## Table: shear modulus, Grüneisen parameter and entropy at 298 K of crystals of the CsCl type

The table below lists 9 crystals of the CsCl type with their shear modulus, Grüneisen parameter and entropy at 298 K. All values were calculated with PET-OMAD-S in UPET.

| crystal | shear modulus (GPa) | Grüneisen parameter at 300 K | entropy at 298 K (J/(K·mol of atoms)) |
|---|---|---|---|
| CrW | 110.9 | 1.822 | 28 |
| BeRh | 105.0 | 1.893 | 22 |
| MnSi | 99.6 | 1.993 | 21 |
| CrMo | 90.5 | 1.645 | 26 |
| ZnRh | 81.4 | 2.168 | 32 |
| BeCu | 68.1 | 1.677 | 23 |
| CuPd | 47.6 | 2.345 | 35 |
| YAg | 27.6 | 1.889 | 46 |
| NbV | 13.9 | 1.691 | 35 |

Looking at the shear modulus column, the values range from 13.9 GPa for NbV up to 110.9 GPa for CrW. The shear modulus and the entropy at 298 K tend to move in opposite directions: where the shear modulus is higher, the entropy at 298 K is usually lower. This does not hold for CrW and MnSi. The shear modulus of CrW is higher (110.9 GPa against 99.6 GPa), but its entropy at 298 K of 28 J/(K·mol of atoms) is higher than the 21 J/(K·mol of atoms) of MnSi.